**Films that contain boron: surface energy and mean nearest-neighbour distance**

The table below gives surface energy and mean nearest-neighbour distance for 9 films that contain boron, calculated with PBEsol using Quantum ESPRESSO 7.5.

```
crystal          crystal structure    film  surface energy (J/m²)  mean nearest-neighbour distance (Å)
AlGaBP3(010)                  Imm2   7.2 Å                  0.958                               2.1519
Al2B3As5(11-20)                R3m   5.4 Å                  0.780                               2.0757
TaNbB2(010)                   Amm2   8.2 Å                  4.363                               2.0733
Co2MoB4(001)                  Immm  12.4 Å                  2.670                               1.9214
MgAlB4(100)                   Immm   9.1 Å                  2.740                               1.9177
AlB2(11-20)                 P6/mmm   9.0 Å                  2.330                               1.9147
MoB2(10-11)                 P6/mmm   8.2 Å                  1.368                               1.8972
Ba2CaB2O6(100)                C2/m   4.2 Å                  0.928                               1.7030
Al2B3N5(100)                    C2   9.4 Å                  2.426                               1.5688
```

AlGaBP3(010) has the largest mean nearest-neighbour distance in the table, at 2.1519 Å. The smallest mean nearest-neighbour distance belongs to Al2B3N5(100), at 1.5688 Å. The surface energy and the mean nearest-neighbour distance do not follow each other in any clear way here.